For 7 crystals with the cubic perovskite structure, the elastic constant C12, lattice parameter a and Debye temperature were calculated with rev-vdW-DF2. The calculations were run in CP2K, and the results are collected in the table below.

```
crystal,C12 (GPa),a (Å),elastic Debye temperature (K)
SrSnO3,68.13,4.12,528
SrZrO3,73.23,4.17,579
SrHfO3,76.69,4.11,517
BaGeO3,87.21,4.00,563
SrGeO3,89.97,3.87,646
SrTaO3,91.93,4.03,468
CaGeO3,96.57,3.79,729
```

The elastic constant C12 ranges from 68.13 GPa for SrSnO3 to 96.57 GPa for CaGeO3. A higher elastic constant C12 usually goes together with a smaller lattice parameter a in this table. The tendency does not hold for SrZrO3 and SrSnO3. Of the two, SrZrO3 has the higher elastic constant C12, at 73.23 GPa compared with 68.13 GPa. Its lattice parameter a, however, is larger: 4.17 Å compared with 4.12 Å. Down the group, the elastic constant C12 falls at each step: CaGeO3 96.57 GPa, SrGeO3 89.97 GPa, BaGeO3 87.21 GPa.